Using SIESTA 5.4.2 with AM05, I obtained the maximum atomic spin moments of 7 crystals that contain oxygen, listed in the table below. The crystal structures had been relaxed with r2SCAN before these calculations. The column with the mean atomic mass is determined by the formula of each crystal rather than by the calculations.

| crystal | max. spin moment of an atom (μB) | mean atomic mass (u) |
|---|---|---|
| Hf2NbVO8 (I-4) | 1.8 | 52.4 |
| ZrHfNbVO8 (I-4) | 1.7 | 45.1 |
| VInO3 (R3c) | 1.8 | 42.8 |
| Ca2LaRuO6 (R-3) | 1.9 | 41.6 |
| VO2 (I4_1/amd) | 1.0 | 27.6 |
| TiVO4 (I-4m2) | 0.9 | 27.1 |
| Ti3VO8 (C222) | 0.8 | 26.9 |

- Looking at the mean atomic masses and maximum atomic spin moments together, a higher mean atomic mass is mostly accompanied by a larger maximum atomic spin moment.
- This does not hold for ZrHfNbVO8 and Ca2LaRuO6. Although the mean atomic mass of ZrHfNbVO8 is higher (45.1 u compared with 41.6 u), its maximum atomic spin moment of 1.7 μB is smaller than the 1.9 μB of Ca2LaRuO6.
- Of the crystals in the table, Ca2LaRuO6 has the largest maximum atomic spin moment (1.9 μB) and Ti3VO8 the smallest (0.8 μB).